For 8 crystals of two elements, the maximum atomic spin moment, mean nearest-neighbour distance and degree of spin polarisation near the Fermi level were calculated with LDA, using VASP, and are collected in the table below.

\begin{tabular}{lrrrr}
\hline
crystal & structure & max. spin moment of an atom (μB) & mean nearest-neighbour distance (Å) & degree of spin polarisation (\%) \\
\hline
GdZn & CsCl type & 6.9 & 3.02 & 3 \\
DyY & CsCl type & 4.6 & 3.36 & 62 \\
FePt & P4/mmm & 2.7 & 2.63 & 13 \\
ErAs & rock salt & 2.6 & 2.83 & 93 \\
FeNi & CsCl type & 2.5 & 2.40 & 81 \\
FeCo & Cmmm & 2.3 & 2.38 & 46 \\
Co7Ru & Im-3m & 1.6 & 2.40 & 54 \\
Cu2Cl3 & R-3c & 0.2 & 2.37 & 23 \\
\hline
\end{tabular}

The mean nearest-neighbour distance ranges from 2.37 Å for Cu2Cl3 to 3.36 Å for DyY. On the whole, the maximum atomic spin moment and the mean nearest-neighbour distance rise together: where the maximum atomic spin moment is larger, the mean nearest-neighbour distance is mostly larger too. Compare GdZn with DyY: the maximum atomic spin moment is larger for GdZn (6.9 μB) than for DyY (4.6 μB), while the mean nearest-neighbour distance of GdZn (3.02 Å) is smaller than that of DyY (3.36 Å). This is an exception to the tendency.